Crystals that contain potassium and their formation energies

Table entries give the formation energies for 9 crystals that contain potassium. These values come from PET-MAD-S 1.6 calculations carried out in UPET. The mean atomic mass is determined by the formula and does not depend on the calculations.

```json
[
  {"crystal": "K2Au3 (Immm)", "mean atomic mass (u)": 133.82, "formation energy (eV/atom)": -0.370},
  {"crystal": "KNa2Au3Sb2 (R3m)", "mean atomic mass (u)": 114.94, "formation energy (eV/atom)": -0.428},
  {"crystal": "KGaTe2 (I-42d)", "mean atomic mass (u)": 91.01, "formation energy (eV/atom)": -0.836},
  {"crystal": "K6I3N (Fm-3m)", "mean atomic mass (u)": 62.93, "formation energy (eV/atom)": -0.928},
  {"crystal": "K2PtC2 (P-3m1)", "mean atomic mass (u)": 59.46, "formation energy (eV/atom)": -0.218},
  {"crystal": "K9Te3HF2 (P-3m1)", "mean atomic mass (u)": 51.58, "formation energy (eV/atom)": -1.610},
  {"crystal": "K9Te3H2F (P-3m1)", "mean atomic mass (u)": 50.38, "formation energy (eV/atom)": -1.243},
  {"crystal": "KPdF3 (cubic perovskite)", "mean atomic mass (u)": 40.50, "formation energy (eV/atom)": -2.074},
  {"crystal": "K2GeF6 (P-3m1)", "mean atomic mass (u)": 29.42, "formation energy (eV/atom)": -3.023}
]
```

Crystals with a higher formation energy tend to have a higher mean atomic mass as well. K2PtC2 and KNa2Au3Sb2 run against this tendency. K2PtC2 has the higher formation energy (-0.218 eV/atom against -0.428 eV/atom), yet its mean atomic mass is lower (59.46 u against 114.94 u). A mean formation energy of -1.988 eV/atom is found for the 4 crystals that contain fluorine. The rest of the table gives a mean of -0.556 eV/atom.